Results for crystals that contain oxygen: minimum direct gaps

For 11 crystals that contain oxygen, minimum direct gaps were calculated with WC in GPAW and are tabulated below. The geometries come from an earlier PBE relaxation. The mean atomic mass is not a calculated result but follows from the formula.

| crystal | structure | minimum direct gap (eV) | mean atomic mass (u) |
|---|---|---|---|
| ZrSiO4 | C2 | 5.06 | 30.6 |
| LuAlSi2O7 | C2/m | 4.78 | 33.6 |
| Na2Si2O5 | Ccc2 | 4.51 | 20.2 |
| HfO2 | Pca2_1 | 4.49 | 70.2 |
| TaAlO4 | C2/m | 4.38 | 45.3 |
| Si3SnO8 | C2 | 3.44 | 27.6 |
| BaTiSi3O9 | P-6c2 | 3.14 | 29.5 |
| HfSn2Pb3O9 | Cmmm | 2.57 | 78.8 |
| KNbO3 | cubic perovskite | 2.11 | 36.0 |
| Ba4Ti5PbO15 | P4/mmm | 1.94 | 49.4 |
| TiSiO4 | Pmn2_1 | 1.64 | 23.3 |

Across these crystals, the minimum direct gap says little about the mean atomic mass. Similar minimum direct gap, different mean atomic mass: Na2Si2O5 has 4.51 eV and 20.2 u, HfO2 has 4.49 eV and 70.2 u. With 5.06 eV, ZrSiO4 tops the table in minimum direct gap. At the bottom is TiSiO4, with 1.64 eV.